For 8 crystals of space group P3_221, the table gives the band gaps as we calculate them with PBE+D3(BJ), using GPAW. Before these calculations, PBEsol relaxes all crystal structures. The column of mean atomic masses needs no calculation, since the formula fixes it.

```
crystal	mean atomic mass (u)	band gap (eV)
Te	128	0.000
SnO2	50	1.826
AlBiO4	50	1.307
AlSbO4	35	2.770
AlAsO4	28	4.022
AlPO4	20	5.800
SiO2	20	5.893
AlNO4	17	5.498
```

The band gap is largest for SiO2, at 5.893 eV, and smallest for Te, at 0.000 eV. In most cases, a larger band gap goes with a lower mean atomic mass.

SiO2 and AlNO4 go against this tendency: SiO2 has the larger band gap (5.893 eV against 5.498 eV), yet its mean atomic mass is higher, 20 u against 17 u. Going down the group in the series AlNO4 5.498 eV, AlPO4 5.800 eV, AlAsO4 4.022 eV, AlSbO4 2.770 eV, AlBiO4 1.307 eV, the band gap changes direction along the way.